In the table below are the elastic constant C33, elastic constant C13 and mean nearest-neighbour distance of 9 crystals of three elements. These values were not taken from elsewhere but calculated by us with PBE in the unnamed code.

```
crystal   structure  C33 (GPa)  C13 (GPa)  mean nearest-neighbour distance (Å)
ZrGeO4       I4_1/a      276.9        123                               1.8545
YSc4N5         R-3m      396.6         86                               2.2876
AlInO3         R-3c      282.7         83                               1.9634
BaBe3O4       P-62c      261.1         56                               1.7396
BaNb2O6       P-31m       89.5         44                               2.0822
CdHg2S3        P3m1       82.9         35                               2.5820
SnPb6Se7     I4/mmm      116.2         12                               3.0801
LiI3O8          P-4       34.7         11                               1.8849
RbGaF4        I-4m2       20.6          8                               1.9973
```

In most cases, the crystals whose elastic constant C33 is higher are also those whose elastic constant C13 is higher. The comparison between YSc4N5 and ZrGeO4 runs the other way. Although the elastic constant C33 of YSc4N5 is higher, at 396.6 GPa against 276.9 GPa, its elastic constant C13 is lower, at 86 GPa against 123 GPa. Of all the entries, YSc4N5 shows the highest elastic constant C33, namely 396.6 GPa, and RbGaF4 the lowest, namely 20.6 GPa.